### Refractive index and Debye temperature of crystals of space group I-42d that contain nitrogen

The table below lists the refractive index and Debye temperature of 10 crystals of space group I-42d that contain nitrogen. All values were calculated with PBEsol in VASP.

| crystal | long-wavelength refractive index | elastic Debye temperature (K) |
|---|---|---|
| CaSiN2 | 2.251 | 700.2 |
| TiCdN2 | 2.845 | 398.1 |
| InBN2 | 2.657 | 671.4 |
| B2PN | 2.804 | 1332.6 |
| MgTiN2 | 2.578 | 604.5 |
| CuPN2 | 2.609 | 692.9 |
| MgGeN2 | 2.258 | 619.2 |
| ZnGeN2 | 2.476 | 592.6 |
| MgSiN2 | 2.117 | 835.7 |
| CdCN2 | 1.865 | 233.9 |

Among these crystals, the Debye temperature is highest for B2PN, where it reaches 1332.6 K. It is lowest for CdCN2, at 233.9 K. In this table, the Debye temperature and the refractive index do not seem to be related in any clear way.